## Calculated work function, maximum atomic spin moment and density of states near the Fermi level for films with (110) faces

This table holds calculated values of the work function, maximum atomic spin moment and density of states near the Fermi level for 18 films with (110) faces. The calculations were done in SIESTA 5.4.2 at the LDA level. All structures had first been relaxed with PBE, and the calculations were then done on those structures.

```
crystal	crystal structure	film	work function (eV)	max. spin moment of an atom (μB)	DOS within 0.2 eV of the Fermi level (states/eV per atom)
CoRh(110)	P4/mmm	3.8 Å	4.920	1.83	1.954
NiPt(110)	P4/mmm	3.8 Å	5.432	0.83	1.770
CoNi2Cu(110)	P4mm	7.1 Å	4.707	1.82	1.451
FeNiPt2(110)	P4/mmm	7.7 Å	5.265	3.19	1.401
FeNi(110)	P4/nmm	3.5 Å	4.589	2.92	1.340
TiAlFe2(110)	–	8 Å, Ti at the surface	4.660	1.32	1.112
Ta2CoMo(110)	Heusler	6.7 Å	4.552	0.65	1.053
AlFe2Sn(110)	–	8 Å, Sn at the surface	4.352	2.19	1.051
MnFeNi2(110)	P4/mmm	5.6 Å	4.486	4.01	0.954
Fe3Co2Pt(110)	P4/mmm	5.9 Å	4.917	3.05	0.939
Mn2RuSi(110)	F-43m	4.1 Å	4.353	4.04	0.923
Fe2NiNO(110)	I4mm	4.0 Å	4.714	3.32	0.907
Fe2CoNi(110)	P4/mmm	8.2 Å	4.836	2.90	0.883
FeHgPt2(110)	P4/mmm	6.1 Å	4.886	3.31	0.734
MnZn2Cu(110)	P4/mmm	3.8 Å	4.077	3.78	0.667
MnCrTe2(110)	P4/mmm	8.6 Å	4.332	4.46	0.555
MnAlAu2(110)	Heusler	9.0 Å	4.856	4.12	0.489
Ti2CrN3(110)	I4/mmm	8.4 Å	3.642	3.19	0.308
```

For the maximum atomic spin moment, the two extremes are MnCrTe2(110), at 4.46 μB, and Ta2CoMo(110), at 0.65 μB. There is a general tendency for the density of states near the Fermi level to be lower in crystals whose maximum atomic spin moment is larger. Compare Mn2RuSi(110) with Ti2CrN3(110). Although the maximum atomic spin moment of Mn2RuSi(110) (4.04 μB) is larger than that of Ti2CrN3(110) (3.19 μB), the density of states near the Fermi level of Mn2RuSi(110) (0.923 states/eV per atom) is higher than that of Ti2CrN3(110) (0.308 states/eV per atom).